**Films that contain nickel, calculated mean nearest-neighbour distance and surface energy**

The following table contains calculated values of the mean nearest-neighbour distance and surface energy for 7 films that contain nickel. The calculations were carried out in LAMMPS with EAM.

\begin{tabular}{lrrrr}
\hline
crystal & crystal structure & film & mean nearest-neighbour distance (Å) & surface energy (J/m²) \\
\hline
NiPt(110) & P4/mmm & 7.6 Å & 2.56 & 2.48 \\
NiCu6(100) & C2/m & 8.3 Å & 2.52 & 2.22 \\
ZrNi(001) & Cmcm & 4.1 Å & 2.73 & 2.06 \\
FeNi(11-20) & WC type & 3.7 Å & 2.43 & 1.85 \\
NiPd(11-20) & R-3m & 8.0 Å & 2.55 & 1.76 \\
Fe2CoNi(110) & P4/mmm & 6.1 Å & 2.43 & 1.67 \\
FeNi3(100) & Pmmn & 8.1 Å & 2.43 & 1.57 \\
\hline
\end{tabular}

Crystals with a larger mean nearest-neighbour distance mostly have a higher surface energy as well. ZrNi(001) and NiPt(110) run against this tendency. Although ZrNi(001) has the larger mean nearest-neighbour distance (2.73 Å, compared with 2.56 Å for NiPt(110)), its surface energy of 2.06 J/m² is lower than the 2.48 J/m² of NiPt(110). The lowest surface energy is obtained for FeNi3(100), with 1.57 J/m², and the highest for NiPt(110), with 2.48 J/m².